**Calculated Poisson's ratio and elastic constant C13 of crystals that contain titanium**

With tblite 0.8.0, the Poisson's ratio and elastic constant C13 were computed at the GFN1-xTB level for 16 crystals that contain titanium, which are collected in the following table.

```
crystal              Poisson's ratio  C13 (GPa)
HfTi6C7 (R-3m)                  0.27      157.7
Ti4MoN3 (P6_3/mmc)              0.34      129.8
TiSi4GeN8 (I-4)                 0.32      143.3
HfTi3CN3 (P4mm)                 0.27      129.8
Ti3SeS2 (P-6m2)                 0.29       73.1
TiSi4C5 (I-4m2)                 0.29      135.0
TiSi3C4 (P-4m2)                 0.30      133.3
Ti3CN2 (P-3m1)                  0.30      166.0
Ti5C2N3 (R-3m)                  0.30      165.4
HfTi3S8 (P-4m2)                 0.36       52.6
TiSi3C4 (R3m)                   0.29       99.4
TiSi8SnC10 (R3m)                0.26       88.3
TiVCN (P4/mmm)                  0.30      136.9
TiSi5N8 (I-4)                   0.32      159.7
HfTiV2C2N2 (P4/mmm)             0.28       94.8
TiSi4C5 (R3m)                   0.28       96.0
```

At the upper end of the range of elastic constant C13 lies Ti3CN2 with 166.0 GPa. At the lower end lies HfTi3S8 with 52.6 GPa. From these values, no systematic dependence of the Poisson's ratio on the elastic constant C13 can be identified. The average elastic constant C13 differs between the 8 crystals that contain nitrogen (140.7 GPa) and the rest of the table (104.4 GPa). Calculations of this kind do not show whether all of these crystals can be made. Some of them exist only on paper.